Here we give the band gap, effective electron mass and mean nearest-neighbour distance for 8 crystals of space group I4_1/amd. These are calculated values, obtained with SCAN in VASP. Keep in mind that the mean atomic mass is taken from the formula and is not an output of the calculations.

| crystal | band gap (eV) | electron mass (mₑ) | mean nearest-neighbour distance (Å) | mean atomic mass (u) |
|---|---|---|---|---|
| AgReS4 | 1.40 | 2.6 | 2.1927 | 70 |
| TlReS4 | 0.82 | 0.7 | 2.3213 | 86 |
| NaReS4 | 0.47 | 0.7 | 2.2510 | 56 |
| ZrO2 | 4.48 | 0.6 | 2.0711 | 41 |
| HfO2 | 5.02 | 0.6 | 2.0415 | 70 |
| SiO2 | 7.16 | 0.4 | 1.7578 | 20 |
| LiInO2 | 2.50 | 0.3 | 2.1666 | 38 |
| SnO2 | 2.24 | 0.2 | 2.0536 | 50 |

In this set, a larger effective electron mass generally comes with a higher mean atomic mass, although the relation is not strict. SiO2 goes against the trend when set beside SnO2. Its effective electron mass is larger, 0.4 mₑ against 0.2 mₑ, while its mean atomic mass is lower, 20 u against 50 u. Mean effective electron mass: 1.3 mₑ for the 3 crystals that contain rhenium, 0.4 mₑ for all others. SnO2 and AgReS4 mark the lower and upper limits of the effective electron mass, with 0.2 mₑ and 2.6 mₑ respectively.